For 6 crystals that contain sulfur, we calculated the density and volume per atom with AM05 in Quantum ESPRESSO, and the results are collected in the table below. Mean atomic masses were taken from the formulas and are not results of the calculations.

| crystal | structure | density (g/cm³) | mean atomic mass (u) | volume per atom (Å³) |
|---|---|---|---|---|
| Hg2TeS | R3m | 7.656 | 140 | 30.41 |
| Cd2TeS | R3m | 5.360 | 96 | 29.78 |
| Cd2HgSeS2 | P3m1 | 6.003 | 95 | 26.21 |
| PbSnS2 | R-3m | 6.521 | 98 | 24.83 |
| Zn2TeS | R3m | 5.114 | 73 | 23.58 |
| Zn6TeS5 | P3m1 | 4.569 | 57 | 20.60 |

There is a clear tendency for the mean atomic mass to be higher in crystals whose density is higher. For Cd2HgSeS2 and Cd2TeS, the trend does not hold: the density is 6.003 g/cm³ for Cd2HgSeS2 and 5.360 g/cm³ for Cd2TeS, whereas the mean atomic mass is 95 u and 96 u, respectively, so the mean atomic mass of Cd2HgSeS2 is lower. The lower density of Cd2TeS compared with Cd2HgSeS2, despite its heavier atoms, follows from its volume per atom of 29.78 Å³ against 26.21 Å³. As density equals mean atomic mass divided by volume per atom, the larger volume accounts for the difference. Hg2TeS shows the highest density in the set, 7.656 g/cm³, and Zn6TeS5 the lowest, 4.569 g/cm³. The density grows steadily down the group: Zn2TeS 5.114 g/cm³, Cd2TeS 5.360 g/cm³, Hg2TeS 7.656 g/cm³.